# Computed density of states near the Fermi level and Fermi velocity for crystals with the fcc structure

The density of states near the Fermi level and Fermi velocity of 10 crystals with the fcc structure fill the table below. None of these numbers is measured. FLEUR MaX-R8.1 computes them all with PBE. The atomic positions and cell shapes are relaxed beforehand with r2SCAN.

```
crystal,DOS within 0.2 eV of the Fermi level (states/eV per atom),mean Fermi velocity (×10⁵ m/s)
Pd,2.18,2.8
Ni,1.63,2.9
Co,1.17,3.7
Zr,1.52,4.8
Cs,1.25,5.6
Rh,1.31,6.1
Ru,1.08,6.8
Ir,0.94,7.7
Au,0.29,13.3
Al,0.38,14.9
```

Where the density of states near the Fermi level is higher, the Fermi velocity tends to be lower. The trend does not hold for Rh and Co. The density of states near the Fermi level of Rh (1.31 states/eV per atom) exceeds that of Co (1.17 states/eV per atom), while the Fermi velocity of Rh (6.1 ×10⁵ m/s) is higher than the 3.7 ×10⁵ m/s of Co. The highest Fermi velocity belongs to Al (14.9 ×10⁵ m/s) and the lowest to Pd (2.8 ×10⁵ m/s).